### Outward shift of the neighbours, maximum shift of a host atom and defect formation energy for point defects in crystals that contain niobium

The outward shift of the neighbours, maximum shift of a host atom and defect formation energy of 12 point defects in crystals that contain niobium were calculated with SevenNet-l3i5+D3(BJ) in SevenNet and are listed below.

```
crystal	crystal structure	defect	mean outward shift of neighbours (Å)	max. shift of a host atom (Å)	defect formation energy (eV)
Ta3NbN4	Cmm2	Nb-on-Ta antisite (site 1 of 2), cell of 32 atoms	0.02	0.023	0.1
NaLiNb2O6	R3	Na vacancy, cell of 39 atoms	0.05	0.081	4.6
KNbO3	Amm2	O vacancy (5-fold site), cell of 29 atoms	0.06	0.168	5.2
Ba3Sr2Ta2Nb2O15	P3m1	O vacancy (site 2 of 5), cell of 23 atoms	0.07	0.182	6.2
TaNb2N3	R32	Ta vacancy, −1% biaxial strain in the (0001) plane, cell of 23 atoms	0.11	0.110	4.2
YNbGe2O8	I-4	Nb-on-Ge antisite (site 2 of 2), cell of 24 atoms	0.11	0.152	-2.4
NbBO4	I4_1/amd	B vacancy, cell of 35 atoms	0.12	0.121	10.1
NaLiTaNbO6	R3	Nb vacancy, cell of 39 atoms	0.15	0.488	16.5
La3NbO7	Cmcm	Nb vacancy, cell of 43 atoms	0.26	0.359	16.1
NbAlPb2O6	P4/mmm	O vacancy (next to 2 Al), cell of 29 atoms	0.27	0.278	4.3
ScNbPb2O6	Amm2	O vacancy (next to 1 Nb), cell of 29 atoms	0.33	0.608	4.7
Ta3NbO10	Pm	O vacancy (site 8 of 10), cell of 27 atoms	0.59	0.837	5.9
```

- Of all entries, the O vacancy in Ta3NbO10 has the largest outward shift of the neighbours and the Nb-on-Ta antisite in Ta3NbN4 the smallest: 0.59 Å and 0.02 Å.
- In most cases, the crystal with the larger maximum shift of a host atom also has the larger outward shift of the neighbours.
- An exception: the maximum shift of a host atom of the O vacancy in Ba3Sr2Ta2Nb2O15 is larger than that of the B vacancy in NbBO4 (0.182 Å against 0.121 Å), but its outward shift of the neighbours is smaller (0.07 Å against 0.12 Å).

The defects are neutral, and their energies are for atoms exchanged with the pure elements.